**Results for point defects in crystals that contain platinum: distance to the site's neighbours and change in volume per atom**

This table gives calculated values, not measured ones: the distance to the site's neighbours and change in volume per atom of 12 point defects in crystals that contain platinum, obtained with PBE in VASP.

```
crystal     crystal structure                      defect  mean distance to neighbours (Å)  change in volume (%)
Ti2PdPtSi2             Pmn2_1  Al-doped, cell of 24 atoms                           2.6337                  0.80
AlPt                    P2_13                      25% Ga                           2.6441                  0.79
SrPt2             cubic Laves  Pd-doped, cell of 24 atoms                           2.8014                  0.11
GaPt6Sn                P4/mmm  Sb-doped, cell of 32 atoms                           2.8703                  0.34
BaPt5                  P6/mmm                    6.67% Ag                           2.7783                  0.69
LaPt5                  P6/mmm                    3.33% Cu                           2.6773                 -0.44
Al4CuPt                  I422  Pb-doped, cell of 24 atoms                           3.1343                  3.28
CaZrPt6                P4/mmm  Sc-doped, cell of 32 atoms                           2.8399                 -0.35
Y2NiPtBi2                 R3m  Co-doped, cell of 24 atoms                           2.8137                 -0.13
Al4NiPt                  I422                      25% Ag                           2.7265                  2.93
Pt3IrSi4                   Pm                    6.25% Ga                           2.6535                  0.41
PdPtTe2Se2                 Pm   I-doped, cell of 24 atoms                           2.7217                  1.31
```

The change in volume per atom does not follow the distance to the site's neighbours in any clear way here.